The maximum shift of a host atom, outward shift of the neighbours and defect formation energy of platinum vacancies

In the following table I have gathered the maximum shift of a host atom, outward shift of the neighbours and defect formation energy of 9 platinum vacancies, which were obtained from PET-MAD-S 1.6 calculations carried out in UPET.

| crystal | crystal structure | defect | max. shift of a host atom (Å) | mean outward shift of neighbours (Å) | defect formation energy (eV) |
|---|---|---|---|---|---|
| Pt2Si3 | P6_3/mmc | Pt vacancy, cell of 29 atoms | 0.71 | -0.12 | 1.32 |
| Ni3Pt3Sb2 | P-4m2 | Pt vacancy (next to 6 Ni, 2 Pt and 4 Sb), cell of 31 atoms | 0.35 | -0.06 | 0.50 |
| TiPtGe | half-Heusler | Pt vacancy, cell of 23 atoms | 0.27 | -0.16 | 3.50 |
| FePtSi4 | R-3m | Pt vacancy, cell of 23 atoms | 0.19 | -0.12 | 3.54 |
| Al3NiPt | Cm | Pt vacancy, −0.5% biaxial strain in the (11-20) plane, cell of 29 atoms | 0.14 | -0.04 | 3.15 |
| ThPt2Si2 | Immm | Pt vacancy, −1.2% biaxial strain in the (100) plane, cell of 24 atoms | 0.11 | -0.09 | 1.42 |
| Pt2Rh | CdI2 type | Pt vacancy, +1.5% biaxial strain in the (0001) plane, cell of 26 atoms | 0.10 | -0.07 | 1.22 |
| Pd2Pt | P-3m1 | Pt vacancy, cell of 23 atoms | 0.09 | -0.04 | 1.05 |
| Al3Pt2 | P-3m1 | Pt vacancy, cell of 29 atoms | 0.09 | -0.01 | 0.56 |

The outward shift of the neighbours and the defect formation energy appear to be inversely linked, since a larger outward shift of the neighbours generally comes with a lower defect formation energy in this set. Not all crystals fit this pattern, as the case of the Pt vacancy in Al3NiPt and the Pt vacancy in Pt2Rh shows: the outward shift of the neighbours of the Pt vacancy in Al3NiPt is larger (-0.04 Å against -0.07 Å), while its defect formation energy is higher (3.15 eV against 1.22 eV). Of all the crystals in the table, the Pt vacancy in FePtSi4 has the highest defect formation energy at 3.54 eV, while the Pt vacancy in Ni3Pt3Sb2 has the lowest defect formation energy at 0.50 eV.

All defects considered here are neutral, and their energies refer to atoms exchanged with the pure elements.